**The net spin moments per atom of crystals of space group R-3m, as calculated**

Below, the net spin moments per atom are listed for 10 crystals of space group R-3m. These values were obtained from calculations with HSE06 in VASP 6.6.1. Structural relaxation had been carried out beforehand with PBEsol. Unlike the other columns, the mean atomic mass follows from the formula and not from the calculations.

```
crystal	net moment per atom (μB)	mean atomic mass (u)
CoO	0.0	37.5
ScMn3S4	0.0	42.3
MnO	0.0	35.5
La2AlFeO6	0.5	45.7
NaVO2	0.5	26.5
Li4NbCo3O8	0.6	26.6
KNdTe2	0.7	109.6
NaCrSe2	0.8	58.2
ZnCrTe2	1.0	93.1
MnZnTe2	1.2	93.9
```

Where the mean atomic mass is higher, the net spin moment per atom is mostly larger too. This does not hold for ScMn3S4 and Li4NbCo3O8. The mean atomic mass of ScMn3S4 is higher (42.3 u against 26.6 u), but its net spin moment per atom is smaller, at 0.0 μB against 0.6 μB. A mean net spin moment per atom of 1.0 μB is found for the 3 crystals that contain tellurium, compared with 0.3 μB for the rest.